# Calculated values of formation energy and Poisson's ratio: crystals of three elements

Listed here are 8 crystals of three elements together with their formation energy and Poisson's ratio, as calculated in GPAW at the PBE+D3(BJ) level.

| crystal | formation energy (eV/atom) | Poisson's ratio |
|---|---|---|
| TaReS4 (Pm) | −1.029 | 0.21 |
| HfSeS (P3m1) | −1.519 | 0.21 |
| LiBeP (P4/nmm) | −0.628 | 0.21 |
| HfSiSe (P4/nmm) | −1.097 | 0.22 |
| TiSnS4 (P-3m1) | −0.955 | 0.23 |
| Ga2TeSe (P-3m1) | −0.415 | 0.24 |
| SnSeS (P3m1) | −0.453 | 0.25 |
| Ga4As3P (P-43m) | −0.322 | 0.25 |

Ga4As3P has the highest formation energy in the table, at −0.322 eV/atom, while HfSeS has the lowest, at −1.519 eV/atom. As a rule, though not always, a higher formation energy comes with a higher Poisson's ratio. LiBeP does not follow this pattern: its formation energy is higher than that of HfSiSe (−0.628 eV/atom against −1.097 eV/atom), yet its Poisson's ratio is lower (0.21 against 0.22). Among the 4 crystals that contain sulfur, the formation energy averages −0.989 eV/atom. Among the remaining crystals it averages −0.615 eV/atom.